# Calculated density of states near the Fermi level and Fermi velocity for elemental crystals

What you see in the table are the density of states near the Fermi level and Fermi velocity of 10 elemental crystals, calculated with MS2 using GPAW 26.7.0. The geometry of each crystal comes from an earlier relaxation with PBE.

| crystal | DOS within 0.2 eV of the Fermi level (states/eV per atom) | mean Fermi velocity (×10⁵ m/s) |
|---|---|---|
| Ag (hcp) | 0.297 | 12.41 |
| Cu (P6_3/mmc) | 0.317 | 9.68 |
| Al (hcp) | 0.408 | 15.33 |
| In (I4/mmm) | 0.458 | 14.94 |
| Bi (Pm-3m) | 0.557 | 16.73 |
| Fe (bcc) | 0.865 | 4.48 |
| Ta (bcc) | 1.346 | 5.90 |
| Lu (hcp) | 1.704 | 2.95 |
| Pt (fcc) | 1.826 | 4.17 |
| Pd (fcc) | 2.046 | 2.92 |

If you sort by Fermi velocity, the density of states near the Fermi level tends to drop as you go along. It is a tendency, not a strict rule. Bi and Ag go against the trend. Bi has the higher Fermi velocity of the two (16.73 ×10⁵ m/s versus 12.41 ×10⁵ m/s), but its density of states near the Fermi level of 0.557 states/eV per atom is higher than the 0.297 states/eV per atom we get for Ag.